This table contains 7 crystals with the half-Heusler structure together with their minimum direct gap and volume per atom. None of the values were taken from elsewhere, since I calculated all of them with LDA in GPAW.

```
crystal,minimum direct gap (eV),volume per atom (Å³)
TiNiSi,1.2,13.635
LiMgP,2.5,17.226
TiAlAu,0.8,17.930
ScRhTe,0.7,19.614
SrClF,6.0,21.299
TaCoSi,1.6,14.139
LiMgAs,1.8,18.787
```

For these crystals, knowing the minimum direct gap does not tell me much about the volume per atom.